Net spin moments per atom for crystals of space group Cm

Listed: 11 crystals of space group Cm, with their net spin moments per atom from r2SCAN calculations in VASP. The crystal structures were relaxed beforehand with PBE+U. The mean atomic mass follows directly from the formula and was not calculated.

| crystal | mean atomic mass (u) | net moment per atom (μB) |
|---|---|---|
| Rb6Fe2O5 | 54.2 | 0.00 |
| Cs2Co2As2O7 | 49.7 | 0.00 |
| Co2RhO4 | 40.7 | 0.85 |
| BaSr3Co4F16 | 39.2 | 0.50 |
| Cr3Fe3O8 | 32.3 | 0.13 |
| RbTi3FeO8 | 31.8 | 0.00 |
| Ca4VCr2O10 | 28.0 | 0.29 |
| V4CuO11 | 27.7 | 0.06 |
| Mg3MnFeO5 | 26.4 | 0.00 |
| Li4Mn5Fe3O16 | 25.9 | 1.11 |
| ScMn4B3O10 | 25.4 | 0.00 |

Net spin moment per atom and mean atomic mass appear unrelated in these data.